**Maximum zone-centre phonon frequency without LO shift, Young's modulus and transverse speed of sound computed for crystals of space group P-3m1 that contain oxygen**

The data set contains 16 crystals of space group P-3m1 that contain oxygen. For each, the maximum zone-centre phonon frequency without LO shift, Young's modulus and transverse speed of sound were calculated with MACE-MPA-0, using MACE 0.3.16.

| crystal | max. phonon at Γ, no LO shift (cm⁻¹) | Young's modulus (GPa) | transverse speed of sound (km/s) |
|---|---|---|---|
| LuScAl2O6 | 774.8 | 249.02 | 4.18 |
| Ba2SrHf3O9 | 769.7 | 242.81 | 3.51 |
| BaSr2Sn3O9 | 735.0 | 200.80 | 3.55 |
| LaLuSc2O6 | 660.3 | 160.67 | 3.23 |
| LuScGa2O6 | 651.5 | 204.29 | 3.50 |
| ScGa2InO6 | 635.6 | 194.42 | 3.64 |
| ScAu2BiO4 | 612.5 | 74.04 | 1.72 |
| SrAu2SnO4 | 611.5 | 48.62 | 1.52 |
| ScNiAu2O4 | 609.2 | 118.24 | 2.25 |
| Hf2NbO6 | 595.0 | 269.96 | 3.29 |
| Hf2GeO6 | 593.8 | 250.52 | 3.19 |
| Th2ZrO6 | 592.0 | 230.56 | 3.16 |
| LuScIn2O6 | 590.8 | 150.06 | 2.91 |
| ZrPb2O6 | 472.9 | 118.94 | 2.30 |
| Gd2O3 | 451.1 | 95.36 | 2.03 |
| SrPbO2 | 432.3 | 67.45 | 1.81 |

Values of the maximum zone-centre phonon frequency without LO shift lie between 432.3 cm⁻¹, for SrPbO2, and 774.8 cm⁻¹, for LuScAl2O6. Across the table, the maximum zone-centre phonon frequency without LO shift mostly rises with the transverse speed of sound, though not in every case. One case that departs from this is Th2ZrO6, whose transverse speed of sound of 3.16 km/s exceeds the 1.72 km/s of ScAu2BiO4, while its maximum zone-centre phonon frequency without LO shift of 592.0 cm⁻¹ is lower than the 612.5 cm⁻¹ of ScAu2BiO4. LuScIn2O6 and SrAu2SnO4 also do not follow the tendency. The transverse speed of sound of LuScIn2O6 is 2.91 km/s and that of SrAu2SnO4 is 1.52 km/s, so LuScIn2O6 has the higher transverse speed of sound. Its maximum zone-centre phonon frequency without LO shift, however, is 590.8 cm⁻¹, which is lower than the 611.5 cm⁻¹ of SrAu2SnO4. Moving down the group gives a maximum zone-centre phonon frequency without LO shift that decreases without exception: LuScAl2O6 774.8 cm⁻¹, LuScGa2O6 651.5 cm⁻¹, LuScIn2O6 590.8 cm⁻¹.